### Calculated electron affinity and minimum direct gap of films with (10-10) faces

The 14 films with (10-10) faces in the table below were treated with r2SCAN in the unnamed code, and their calculated electron affinity and minimum direct gap are listed.

```
crystal,crystal structure,film,electron affinity (eV),minimum direct gap (eV)
HfSiO4(10-10),P6_3mc,5.1 Å,2.70,5.234
LaYO3(10-10),R32,3.5 Å,1.45,3.871
Al2S3(10-10),R-3c,3.5 Å,3.07,3.503
Al5GaN6(10-10),–,"9 Å, Al at the surface",2.65,3.350
GeC(10-10),wurtzite,"16.9 Å, H-capped",1.58,2.832
Zn2CdHg3Se3S3(10-10),P31m,6.2 Å,4.12,2.065
Ge(10-10),P6_3/mmc,"3.5 Å, H-capped",3.09,1.938
SrNiO3(10-10),P6_3mc,18.5 Å,2.85,1.833
ZnO(10-10),wurtzite,8.5 Å,4.47,1.402
InP(10-10),wurtzite,14.2 Å,4.07,1.287
MgZnSe2(10-10),R-3m,6.6 Å,4.43,1.169
CdO(10-10),wurtzite,6.3 Å,5.16,0.905
InN(10-10),wurtzite,6.1 Å,4.49,0.768
In6PN5(10-10),P31m,10.9 Å,4.47,0.654
```

In general, the electron affinity tends to be smaller where the minimum direct gap is larger. The comparison of HfSiO4(10-10) with GeC(10-10) runs counter to this trend. Although HfSiO4(10-10) has the larger minimum direct gap of the two (5.234 eV against 2.832 eV), its electron affinity is larger (2.70 eV against 1.58 eV).

Crystals that contain indium, of which there are 3, show a mean minimum direct gap of 0.903 eV, against 2.555 eV for the rest of the table. Of the crystals considered, HfSiO4(10-10) has the largest minimum direct gap, at 5.234 eV, whereas In6PN5(10-10), at 0.654 eV, has the smallest.